Surface energy and mean nearest-neighbour distance of films that contain titanium

This table lists the surface energy and mean nearest-neighbour distance of 9 films that contain titanium. The values were calculated with r2SCAN in the unnamed code.

```
crystal       crystal structure    film  surface energy (J/m²)  mean nearest-neighbour distance (Å)
TiNbO4(010)                Cmmm  13.5 Å                   0.63                                 1.94
TiO2(101)              I4_1/amd  14.0 Å                   0.67                                 1.87
LaTiO3(100)                Pnma   5.6 Å                   1.25                                 2.01
TiVC2(110)               P4/mmm  10.5 Å                   1.45                                 2.05
ZrTiN2(110)              P4/mmm   8.8 Å                   1.45                                 2.11
TiMo(010)                  Cmmm  11.7 Å                   2.34                                 2.66
TiNiSi(001)                Pnma   7.0 Å                   2.79                                 2.37
TiNbC(11-20)               P3m1   7.6 Å                   2.90                                 2.07
TiTaC(11-20)               P3m1   9.2 Å                   3.18                                 2.09
```

Of all crystals in the table, TiMo(010) has the largest mean nearest-neighbour distance, at 2.66 Å. TiO2(101) has the smallest mean nearest-neighbour distance, at 1.87 Å. Crystals with a higher surface energy tend to have a larger mean nearest-neighbour distance as well. This is a general trend and not a strict rule. Comparing TiTaC(11-20) and TiMo(010) shows an exception. The surface energy is higher for TiTaC(11-20) (3.18 J/m²) than for TiMo(010) (2.34 J/m²). The mean nearest-neighbour distance, however, is smaller for TiTaC(11-20) (2.09 Å) than for TiMo(010) (2.66 Å).